The table lists volume per atom and formation energy for 19 crystals of space group P4mm, calculated with PBEsol in VASP. Unlike the other columns, the mean atomic mass comes from the formula alone.

| crystal | volume per atom (Å³) | formation energy (eV/atom) | mean atomic mass (u) |
|---|---|---|---|
| SrZrS2F2 | 15.9 | -2.583 | 46.83 |
| Ba2CoNiSe4 | 23.4 | -1.114 | 88.52 |
| W3MoSi5Ge3 | 13.9 | -0.321 | 83.82 |
| Fe2Cu2AsP | 11.7 | -0.065 | 57.45 |
| BaSrTiNbO6 | 12.8 | -3.131 | 46.17 |
| CsLuScAsC | 30.2 | -0.390 | 87.95 |
| ZnAlGa | 16.9 | 0.078 | 54.03 |
| YVCu2Si4 | 14.8 | -0.401 | 47.41 |
| ZrTiGe2O6 | 13.0 | -2.308 | 38.03 |
| NdCu2BiSe2O2 | 16.7 | -1.324 | 83.78 |
| HfTiTaCo9 | 11.5 | -0.270 | 78.14 |
| YSc4AlN6 | 11.4 | -1.810 | 31.65 |
| BaTiO3 | 12.7 | -3.220 | 46.64 |
| Nb2CuRu | 15.1 | -0.023 | 87.61 |
| Ni2Pd2SiGe | 12.9 | -0.617 | 71.82 |
| SrMgTi2O6 | 12.1 | -3.053 | 30.37 |
| In3Au3Bi2N2 | 20.6 | 0.459 | 138.13 |
| Ti2V2Mn2FeCo | 12.0 | -0.336 | 52.78 |
| InTlBrCl | 27.9 | -0.821 | 108.64 |

The volume per atom is largest for CsLuScAsC, at 30.2 Å³, and smallest for YSc4AlN6, at 11.4 Å³. Crystals with a higher mean atomic mass mostly have a larger volume per atom.

The trend does not hold for HfTiTaCo9 and ZrTiGe2O6. With 78.14 u against 38.03 u, the mean atomic mass of HfTiTaCo9 is higher, while its volume per atom, 11.5 Å³ against 13.0 Å³, is smaller. The tendency also fails for W3MoSi5Ge3 and ZnAlGa. With mean atomic mass values of 83.82 u and 54.03 u, W3MoSi5Ge3 has the higher mean atomic mass, yet its volume per atom, 13.9 Å³, is smaller than that of ZnAlGa, 16.9 Å³. For Ba2CoNiSe4 and Nb2CuRu, the mean atomic mass is nearly equal (88.52 u, 87.61 u), whereas the volume per atom is clearly not (23.4 Å³, 15.1 Å³).